The following table covers 11 crystals of three elements. The minimum direct gap, density and shear modulus given there were calculated in CP2K with LDA.

```
crystal   structure  minimum direct gap (eV)  density (g/cm³)  shear modulus (GPa)
Zn3CdO4       P-4m2                     0.17              6.2                 31.0
ZnSnSe2         R3m                     0.57              5.5                 17.2
GaBP2         P-4m2                     0.60              3.9                 88.5
Zn4TeSe3       Pmm2                     0.91              5.6                 29.8
Zn2TeSe       P-4m2                     0.91              5.7                 28.4
Al2TlP3       I-4m2                     1.12              4.4                 40.4
Al4As3P        Amm2                     1.41              3.5                 44.4
AlGa3P4       P-4m2                     1.49              3.8                 54.4
Al3GaH12       R-3m                     2.95              1.5                 32.6
CdSnF4         R-3m                     3.14              6.0                 25.8
Ca3MgO4      P4/mmm                     3.64              3.5                 91.1
```

Crystals with a higher shear modulus tend, on the whole, to have a lower density. This does not hold for Zn3CdO4 and ZnSnSe2. The shear modulus of Zn3CdO4 is higher, at 31.0 GPa against 17.2 GPa, but its density is higher, at 6.2 g/cm³ against 5.5 g/cm³. Averaged over the 4 crystals that contain zinc, the shear modulus is 26.6 GPa. For the remaining crystals it is 53.9 GPa.